**A table of crystals with the diamond structure with their density and lattice parameter a**

In this exercise we examine 12 crystals with the diamond structure. The table reports their density and lattice parameter a, each calculated with PBEsol as implemented in VASP.

| crystal | density (g/cm³) | a (Å) |
|---|---|---|
| Hf | 9.2 | 6.36 |
| Tc | 7.8 | 5.48 |
| W | 12.7 | 5.77 |
| In | 5.4 | 6.56 |
| Ag | 6.5 | 6.04 |
| Ni | 6.2 | 5.00 |
| Bi | 7.7 | 7.12 |
| Y | 3.7 | 6.83 |
| Au | 12.0 | 6.02 |
| F | 2.3 | 4.76 |
| Ba | 4.3 | 7.54 |
| Be | 1.0 | 4.88 |

The lattice parameter a is largest for Ba, which reaches 7.54 Å, and smallest for F, which has 4.76 Å. In this table, the density and the lattice parameter a show no clear relation to each other.